## Point defects in crystals that contain oxygen: change in volume per atom, distance to the site's neighbours and maximum gap near the Fermi level

Quantum ESPRESSO was used with WC for all entries. The table holds change in volume per atom, distance to the site's neighbours and maximum gap near the Fermi level. It covers 10 point defects in crystals that contain oxygen.

```json
[
  {"crystal": "MgSiO3", "crystal structure": "Imm2", "defect": "25% Al", "change in volume (%)": 2.58, "mean distance to neighbours (Å)": 1.8887, "max. gap near the Fermi level (eV)": 4.53},
  {"crystal": "SiO2", "crystal structure": "P4_12_12", "defect": "25% Fe", "change in volume (%)": 0.31, "mean distance to neighbours (Å)": 1.7730, "max. gap near the Fermi level (eV)": 2.22},
  {"crystal": "BaSrTi2O6", "crystal structure": "Amm2", "defect": "16.7% F", "change in volume (%)": 2.01, "mean distance to neighbours (Å)": 2.1254, "max. gap near the Fermi level (eV)": 2.16},
  {"crystal": "LiNbO3", "crystal structure": "R3c", "defect": "25% Cu", "change in volume (%)": 1.07, "mean distance to neighbours (Å)": 2.3887, "max. gap near the Fermi level (eV)": 1.26},
  {"crystal": "MgAlGaO4", "crystal structure": "R3m", "defect": "25% N", "change in volume (%)": 3.36, "mean distance to neighbours (Å)": 2.0387, "max. gap near the Fermi level (eV)": 1.16},
  {"crystal": "BaZrO3", "crystal structure": "cubic perovskite", "defect": "16.7% P", "change in volume (%)": 11.30, "mean distance to neighbours (Å)": 2.6017, "max. gap near the Fermi level (eV)": 0.82},
  {"crystal": "KLaTi2O6", "crystal structure": "P4/mmm", "defect": "16.7% N", "change in volume (%)": 1.76, "mean distance to neighbours (Å)": 2.0174, "max. gap near the Fermi level (eV)": 0.81},
  {"crystal": "Ba2PbO4", "crystal structure": "I4/mmm", "defect": "25% Cl", "change in volume (%)": 29.45, "mean distance to neighbours (Å)": 2.6057, "max. gap near the Fermi level (eV)": 0.50},
  {"crystal": "SrTiO3", "crystal structure": "cubic perovskite", "defect": "Ni-doped, cell of 40 atoms", "change in volume (%)": -1.52, "mean distance to neighbours (Å)": 1.8966, "max. gap near the Fermi level (eV)": 0.47},
  {"crystal": "GaInO3", "crystal structure": "P6_3/mmc", "defect": "25% Ge", "change in volume (%)": 1.66, "mean distance to neighbours (Å)": 1.9500, "max. gap near the Fermi level (eV)": 0.44}
]
```

Among these crystals, MgSiO3 with 25% Al has the largest maximum gap near the Fermi level. GaInO3 with 25% Ge has the smallest one. The maximum gap near the Fermi level and the distance to the site's neighbours show no clear relation in this table.